Using the unnamed code with PBE+D3(BJ), the volume per atom and band gap were calculated for 12 crystals that contain indium. The table below shows what came out. The mean atomic mass is given for reference. It follows from the formula and is not something the calculations produce.

```
crystal       structure  volume per atom (Å³)  band gap (eV)  mean atomic mass (u)
InSb3Te6            R3m                  31.1           0.00                 124.6
InAuBr4            P3m1                  27.9           0.00                 105.2
NaInI4             P3m1                  34.6           0.00                 107.6
In2Bi2Te3Se3         Cm                  30.1           0.00                 126.7
InCuCl2F2          P4mm                  17.0           0.00                  47.9
In2TeS              R3m                  30.6           0.15                  97.3
Ga3InTe4           P3m1                  31.2           0.22                 104.3
InCuBr4            P2/m                  26.6           0.36                  83.0
GaIn3Se3S          P3m1                  27.3           0.40                  85.4
InSe               C2/m                  25.9           0.55                  96.9
Zn3In2O6           P3m1                  13.0           0.59                  47.4
AlGaIn2Se3S        P3m1                  25.9           0.84                  74.4
```

The volume per atom spans a range from 13.0 Å³ for Zn3In2O6 up to 34.6 Å³ for NaInI4. These are the smallest and largest values in the table. The volume per atom and the mean atomic mass tend to go together here. In most cases, a crystal whose volume per atom is larger also has a mean atomic mass that is higher, although there can be exceptions. Ga3InTe4 does not follow this pattern. Its volume per atom of 31.2 Å³ is larger than the 30.1 Å³ of In2Bi2Te3Se3, yet its mean atomic mass, 104.3 u, is lower than that of In2Bi2Te3Se3 (126.7 u).